Listed below are 9 films with (010) faces with their mean nearest-neighbour distance, electron affinity, ionisation energy and minimum direct gap. These are calculated values, obtained with PBE in GPAW.

| crystal | crystal structure | film | mean nearest-neighbour distance (Å) | electron affinity (eV) | ionisation energy (eV) | minimum direct gap (eV) |
|---|---|---|---|---|---|---|
| YF3(010) | Pnma | 3.5 Å | 2.20 | 2.320 | 9.13 | 6.85 |
| ZrHfO4(010) | Cmmm | 6.9 Å | 2.00 | 3.756 | 7.42 | 3.67 |
| Mg2Cd3Te4Se(010) | Cm | 4.6 Å | 2.69 | 3.419 | 5.69 | 2.27 |
| Ga2S3(010) | Cc | 9.8 Å | 2.27 | 4.432 | 6.24 | 1.83 |
| Ga4Se5S(010) | – | 12 Å, S at the surface | 2.37 | 4.226 | 5.52 | 1.30 |
| SnS(010) | Pnma | 8.0 Å | 2.56 | 4.005 | 5.05 | 1.14 |
| Si2GeC(010) | Cm | 3.4 Å | 1.95 | 4.022 | 4.85 | 1.04 |
| Ge2BiSbTe5(010) | Cm | 6.2 Å | 2.79 | 3.770 | 4.61 | 0.86 |
| Si3Ge5C2(010) | Cm | 7.3 Å | 2.12 | 4.479 | 4.81 | 0.43 |

The minimum direct gap and the ionisation energy tend to rise together: crystals with a larger minimum direct gap mostly show a higher ionisation energy. This does not hold for Mg2Cd3Te4Se(010) and Ga2S3(010). The minimum direct gap of Mg2Cd3Te4Se(010) is larger, at 2.27 eV against 1.83 eV, but its ionisation energy is lower, at 5.69 eV against 6.24 eV. Taking separately the 3 crystals that contain germanium, I find a mean minimum direct gap of 0.78 eV, compared with 2.84 eV for the other crystals. In the table, YF3(010) has the largest minimum direct gap and Si3Ge5C2(010) the smallest minimum direct gap, with values of 6.85 eV and 0.43 eV respectively.